Survey of mean nearest-neighbour distance, density and formation energy across crystals of two elements

Calculations with r2SCAN+D3(BJ)-ATM in the unnamed code provided the mean nearest-neighbour distance, density and formation energy of 17 crystals of two elements, which are presented in the following table. It should be added that the mean atomic mass follows from the formula alone and is not an outcome of the calculations.

<table>
<tr><th>crystal</th><th>mean nearest-neighbour distance (Å)</th><th>density (g/cm³)</th><th>formation energy (eV/atom)</th><th>mean atomic mass (u)</th></tr>
<tr><td>HfO2 (Pca2_1)</td><td>2.0579</td><td>10.522</td><td>−3.82</td><td>70.2</td></tr>
<tr><td>Sc2O (I4_1/amd)</td><td>2.1848</td><td>3.821</td><td>−2.20</td><td>35.3</td></tr>
<tr><td>Ga2O3 (C2/m)</td><td>1.8590</td><td>5.961</td><td>−2.12</td><td>37.5</td></tr>
<tr><td>Ga2O3 (R3m)</td><td>1.9376</td><td>6.141</td><td>−2.03</td><td>37.5</td></tr>
<tr><td>MoO2 (fluorite)</td><td>2.1284</td><td>7.156</td><td>−2.01</td><td>42.6</td></tr>
<tr><td>In2O3 (Pbcn)</td><td>2.1385</td><td>7.515</td><td>−1.85</td><td>55.5</td></tr>
<tr><td>ZrS2 (Pnma)</td><td>2.6494</td><td>4.795</td><td>−1.77</td><td>51.8</td></tr>
<tr><td>IrO2 (Pa-3)</td><td>1.9943</td><td>12.861</td><td>−0.88</td><td>74.7</td></tr>
<tr><td>Ta2S5 (Cmmm)</td><td>2.3756</td><td>5.098</td><td>−0.83</td><td>74.6</td></tr>
<tr><td>TaC (rock salt)</td><td>2.2271</td><td>14.504</td><td>−0.75</td><td>96.5</td></tr>
<tr><td>WSe2 (Pmn2_1)</td><td>2.5416</td><td>8.804</td><td>−0.53</td><td>113.9</td></tr>
<tr><td>BP (R-3m)</td><td>1.8620</td><td>2.988</td><td>−0.39</td><td>20.9</td></tr>
<tr><td>Ir3W (P6_3/mmc)</td><td>2.7090</td><td>21.952</td><td>−0.36</td><td>190.1</td></tr>
<tr><td>HgSe (wurtzite)</td><td>2.6650</td><td>7.946</td><td>−0.24</td><td>139.8</td></tr>
<tr><td>SeO3 (R-3c)</td><td>1.8079</td><td>5.579</td><td>−0.23</td><td>31.7</td></tr>
<tr><td>Pd4Mo (R-3m)</td><td>2.7340</td><td>11.667</td><td>−0.03</td><td>104.3</td></tr>
<tr><td>Al2Sn (antifluorite)</td><td>2.8620</td><td>3.972</td><td>0.40</td><td>57.6</td></tr>
</table>

With a mean nearest-neighbour distance of 2.8620 Å, Al2Sn stands at the top of the set. SeO3 stands at the bottom, with 1.8079 Å. Crystals with a larger mean nearest-neighbour distance tend to have a higher mean atomic mass as well, although the trend is not without exceptions. One departure from the trend concerns ZrS2 and IrO2. With 2.6494 Å against 1.9943 Å, ZrS2 has the larger mean nearest-neighbour distance, but its mean atomic mass (51.8 u) is lower than that of IrO2 (74.7 u). A further exception concerns Al2Sn and WSe2: Al2Sn has the larger mean nearest-neighbour distance (2.8620 Å against 2.5416 Å), yet its mean atomic mass is lower than that of WSe2 (57.6 u against 113.9 u). For Ir3W the mean nearest-neighbour distance is 2.7090 Å, for Pd4Mo it is 2.7340 Å, practically the same. Their mean atomic mass, however, is 190.1 u and 104.3 u respectively.